Volume per atom, formation energy, shear modulus and Debye temperature of crystals of three elements

The volume per atom, formation energy, shear modulus and Debye temperature in this table come from PET-OMat-S calculations in UPET 0.3.1 and cover 10 crystals of three elements.

| crystal | structure | volume per atom (Å³) | formation energy (eV/atom) | shear modulus (GPa) | elastic Debye temperature (K) |
|---|---|---|---|---|---|
| Sc5Al2N7 | R-3m | 10.7 | -1.7079 | 146.3 | 883.75 |
| FeCo4Ni3 | P-4m2 | 10.9 | -0.0213 | 92.5 | 482.56 |
| Co3Ni4Pt | P2/m | 11.5 | -0.0339 | 94.9 | 432.70 |
| NbMoN | P4/nmm | 12.7 | -0.7122 | 141.3 | 568.30 |
| HfTi3N2 | Amm2 | 13.2 | -1.3236 | 108.9 | 539.75 |
| NiPt3Si4 | Pm | 14.5 | -0.6139 | 64.3 | 333.03 |
| ZrVZn | Imma | 16.9 | -0.1006 | 57.4 | 375.95 |
| Sc3SnB | Pm-3m | 20.2 | -0.6101 | 68.8 | 479.79 |
| Ca2PBr | R-3m | 27.5 | -1.6257 | 20.7 | 293.10 |
| LaSnPb2 | P4/mmm | 29.9 | -0.4810 | 18.2 | 150.31 |

Of all entries, Sc5Al2N7 has the highest shear modulus, at 146.3 GPa, and LaSnPb2 has the lowest, at 18.2 GPa. Where the Debye temperature is higher, the shear modulus is usually higher too. One case against the trend: for FeCo4Ni3 the Debye temperature is 482.56 K and the shear modulus is 92.5 GPa, for Co3Ni4Pt the Debye temperature is 432.70 K and the shear modulus is 94.9 GPa. The higher Debye temperature here comes with the lower shear modulus. Averaged over the 3 crystals that contain nitrogen, the shear modulus is 132.2 GPa, against 59.5 GPa for the rest.